This table reports calculated formation energy, density and lattice parameter a for 6 crystals of space group P3m1 that contain palladium. The calculations used r2SCAN in VASP 6.6.1. The mean atomic mass requires no calculation, since it is fixed by the chemical formula.

| crystal | mean atomic mass (u) | formation energy (eV/atom) | density (g/cm³) | a (Å) |
|---|---|---|---|---|
| PdPtSbI | 137.54 | -0.20 | 9.903 | 4.1055 |
| CoPd3Te2S2 | 87.19 | -0.19 | 7.989 | 3.7992 |
| PdPtBiI | 159.34 | -0.15 | 11.222 | 4.3462 |
| In3Co3Ni2Pd4 | 88.69 | -0.13 | 9.972 | 4.3699 |
| PdPtAsI | 125.83 | -0.11 | 9.810 | 3.8327 |
| PdPtPI | 114.84 | -0.11 | 9.479 | 3.6523 |

Among the entries, the largest lattice parameter a belongs to In3Co3Ni2Pd4, at 4.3699 Å, and the smallest to PdPtPI, at 3.6523 Å. The data show a tendency for the lattice parameter a to be larger in crystals whose density is higher. PdPtBiI and In3Co3Ni2Pd4 depart from this tendency. PdPtBiI has the higher density (11.222 g/cm³ against 9.972 g/cm³), yet its lattice parameter a (4.3462 Å) is smaller than that of In3Co3Ni2Pd4 (4.3699 Å). The lattice parameter a increases monotonically along PdPtPI 3.6523 Å, PdPtAsI 3.8327 Å, PdPtSbI 4.1055 Å, PdPtBiI 4.3462 Å, a series in which a single element is replaced by the next one down its group.